### Distance to the site's neighbours and change in volume per atom of chlorine-doped crystals

For 9 chlorine-doped crystals, distance to the site's neighbours and change in volume per atom were computed. The method was PBEsol, and the program was the unnamed code. The table shows the results.

| crystal | crystal structure | defect | mean distance to neighbours (Å) | change in volume (%) |
|---|---|---|---|---|
| LaBr3 | P6_3/m | Cl-doped, cell of 24 atoms | 3.38 | -0.809 |
| LiInSe2 | I4_1/amd | Cl-doped, cell of 32 atoms | 2.83 | -0.642 |
| PdTe | NiAs type | Cl-doped, cell of 48 atoms | 2.81 | -0.468 |
| V5S4 | I4/m | Cl-doped, cell of 27 atoms | 2.42 | 0.142 |
| AlP | zinc blende | Cl-doped, cell of 54 atoms | 2.64 | 0.155 |
| Zr3O | P6_322 | Cl-doped, cell of 24 atoms | 2.44 | 3.180 |
| CoPtO2 | R-3m | Cl-doped, cell of 28 atoms | 2.08 | 3.767 |
| SrCaRu2O6 | Amm2 | Cl-doped, cell of 30 atoms | 2.23 | 4.328 |
| Na2BiSbO4 | C2 | Cl-doped, cell of 32 atoms | 2.68 | 5.427 |

Where the distance to the site's neighbours is larger, the change in volume per atom is mostly smaller. Compare Cl-doped Na2BiSbO4 and Cl-doped V5S4. For Cl-doped Na2BiSbO4, the distance to the site's neighbours is 2.68 Å, for Cl-doped V5S4 it is 2.42 Å. So the distance to the site's neighbours of Cl-doped Na2BiSbO4 is larger. But the change in volume per atom of Cl-doped Na2BiSbO4, 5.427 %, is larger than that of Cl-doped V5S4, 0.142 %. Cl-doped LaBr3 has the largest distance to the site's neighbours in the table, 3.38 Å. The smallest distance to the site's neighbours belongs to Cl-doped CoPtO2, with 2.08 Å.